Calculated work function, mean nearest-neighbour distance and density of states near the Fermi level of films that contain silicon

The table summarizes PBE results from GPAW for the work function, mean nearest-neighbour distance and density of states near the Fermi level of 9 films that contain silicon.

```
crystal           crystal structure                     film  work function (eV)  mean nearest-neighbour distance (Å)  DOS within 0.2 eV of the Fermi level (states/eV per atom)
Nb3W3Si8As4(010)                  –  12 Å, As at the surface               4.712                               2.6273                                                       0.39
Ti4GaCdSi2(010)                   –  10 Å, Cd at the surface               4.215                               2.6082                                                       0.89
TiTaSi4(001)                      –   9 Å, Ta at the surface               4.172                               2.5624                                                       0.67
TiSiGe(001)                    P2/c                    9.1 Å               4.651                               2.5475                                                       0.59
ZrTiSi2(010)                 Pmc2_1                   10.4 Å               3.755                               2.5270                                                       0.74
TiTaMo2Si4(100)                   –   8 Å, Ta at the surface               4.456                               2.4474                                                       0.60
TiNiSi4(11-20)                 R-3m                    7.3 Å               4.540                               2.3489                                                       0.49
Ni2SiGe(010)                 Pmn2_1                   10.8 Å               4.656                               2.3304                                                       0.46
CuSi2P3(11-20)                 P3m1                    5.6 Å               5.130                               2.2393                                                       0.46
```

Broadly, crystals with a larger work function tend to have a lower density of states near the Fermi level. Not every crystal follows this pattern. Compare Ti4GaCdSi2(010) and TiTaSi4(001), whose work function values are 4.215 eV and 4.172 eV, respectively. Although the work function of Ti4GaCdSi2(010) is larger, its density of states near the Fermi level (0.89 states/eV per atom) is higher than that of TiTaSi4(001) (0.67 states/eV per atom).